Table of films that contain nickel with computed maximum atomic spin moment and density of states near the Fermi level

For 6 films that contain nickel, we calculated maximum atomic spin moment and density of states near the Fermi level with PW91 as implemented in SIESTA 5.4.2, and the results are collected below. For the structures, we relied on a prior relaxation with PBE.

| crystal | crystal structure | film | max. spin moment of an atom (μB) | DOS within 0.2 eV of the Fermi level (states/eV per atom) |
|---|---|---|---|---|
| NiPd(11-20) | R-3m | 8.1 Å | 1.0 | 1.7 |
| Fe2Ni9Pt(0001) | P-3m1 | 18.6 Å | 3.1 | 1.1 |
| Ni3Pt(111) | Cu3Au type | 8.4 Å | 0.8 | 1.7 |
| FeCoNi(11-20) | P3m1 | 5.0 Å | 3.1 | 1.2 |
| La2NiS4(100) | I4/mmm | 7.0 Å | 0.6 | 0.6 |
| MnCoNi2(110) | Pmmm | 8.3 Å | 3.9 | 1.0 |

Looking at the maximum atomic spin moment, MnCoNi2(110) sits at the top with 3.9 μB, while La2NiS4(100) is at the bottom with 0.6 μB. There is no obvious pattern linking the density of states near the Fermi level to the maximum atomic spin moment in these results.